**Electronic permittivity, density and mean nearest-neighbour distance in crystals that contain sodium**

This table reports calculated electronic permittivity, density and mean nearest-neighbour distance for 9 crystals that contain sodium. The calculations used PBE in VASP 6.6.1. Whether each of these crystals can actually be made is not shown by such calculations. Some are known only on paper.

```
crystal            structure  electronic relative permittivity  density (g/cm³)  mean nearest-neighbour distance (Å)
NaLiZrMoO6                R3                             5.483              4.4                               1.9853
NaTaO3                P4/mbm                             5.281              6.8                               2.1061
NaTaO3      cubic perovskite                             5.206              6.6                               2.1550
Na2O            antifluorite                             3.244              2.4                               2.4223
Na7LiO4                P-43m                             3.192              2.3                               2.3552
Na3LiBr4               Pm-3m                             2.935              3.2                               2.9640
Na4SeSO8                F222                             2.349              2.8                               1.8109
Na3LiC2O6                 Cm                             2.292              2.2                               1.6241
CsNaH2O2                  Pm                             2.259              2.7                               1.5306
```

A higher density generally goes with a higher electronic permittivity in this set. The tendency does not hold for Na3LiBr4 relative to Na2O: with 3.2 g/cm³ against 2.4 g/cm³, Na3LiBr4 has the higher density, but its electronic permittivity of 2.935 is lower than that of Na2O, 3.244.